## Band gap, density and volume per atom across crystals that contain calcium

PBE calculations in CP2K gave the band gap, density and volume per atom listed here for 10 crystals that contain calcium. Mean atomic masses come from the formulas, not from the calculations.

<table>
<tr><th>crystal</th><th>structure</th><th>band gap (eV)</th><th>density (g/cm³)</th><th>volume per atom (Å³)</th><th>mean atomic mass (u)</th></tr>
<tr><td>CaRu2P2</td><td>I4/mmm</td><td>0.00</td><td>6.16</td><td>16.391</td><td>60.8</td></tr>
<tr><td>SrCaTa2O6</td><td>P4/mmm</td><td>0.00</td><td>7.45</td><td>13.047</td><td>58.6</td></tr>
<tr><td>Ca2SnPbO6</td><td>I4/m</td><td>0.60</td><td>5.92</td><td>14.075</td><td>50.2</td></tr>
<tr><td>BaCaTi4Pb2O12</td><td>Amm2</td><td>2.12</td><td>5.85</td><td>13.831</td><td>48.8</td></tr>
<tr><td>Ca3GeS</td><td>Pm-3m</td><td>0.00</td><td>2.51</td><td>29.806</td><td>45.0</td></tr>
<tr><td>Ca2ZrHfO6</td><td>P4/mmm</td><td>3.41</td><td>5.30</td><td>13.976</td><td>44.6</td></tr>
<tr><td>Ca2AsH</td><td>P4/mmm</td><td>0.00</td><td>2.89</td><td>22.383</td><td>39.0</td></tr>
<tr><td>Ca2ScNbO6</td><td>Pmm2</td><td>2.42</td><td>3.81</td><td>13.689</td><td>31.4</td></tr>
<tr><td>CaTiMoO6</td><td>P312</td><td>2.58</td><td>3.96</td><td>13.039</td><td>31.1</td></tr>
<tr><td>CaMgO2</td><td>R-3m</td><td>4.06</td><td>3.34</td><td>11.985</td><td>24.1</td></tr>
</table>

On the whole, the mean atomic mass is higher where the density is higher. Compare CaTiMoO6 and Ca3GeS: the density of CaTiMoO6 is higher (3.96 g/cm³ against 2.51 g/cm³), but its mean atomic mass is lower (31.1 u against 45.0 u). The lower density of Ca3GeS comes from its larger volume per atom: 29.806 Å³, against 13.039 Å³ for CaTiMoO6. This outweighs its heavier atoms. The density ranges from 2.51 g/cm³ for Ca3GeS to 7.45 g/cm³ for SrCaTa2O6.